We calculated the bulk modulus, mean nearest-neighbour distance and elastic constant C44 of 6 crystals with the half-Heusler structure with rSCAN, running the calculations in GPAW. The table gathers the results.

```
crystal  bulk modulus (GPa)  mean nearest-neighbour distance (Å)  C44 (GPa)
NaLiS                  34.8                                 2.68      10.70
TiNiSn                137.8                                 2.55      73.45
LiZnP                  70.8                                 2.47      61.55
TiNiGe                161.8                                 2.43     104.35
TiPdGe                149.2                                 2.56      79.58
LiZnAs                 60.9                                 2.56      51.32
```

- Scanning the elastic constant C44 column, you will find the largest value for TiNiGe, at 104.35 GPa, and the smallest for NaLiS, at 10.70 GPa.
- Sort the crystals by elastic constant C44 and then by bulk modulus, and you get exactly the same order both times.
- Averaged over the 3 crystals that contain titanium, the elastic constant C44 is 85.79 GPa, compared with 41.19 GPa for the remaining crystals.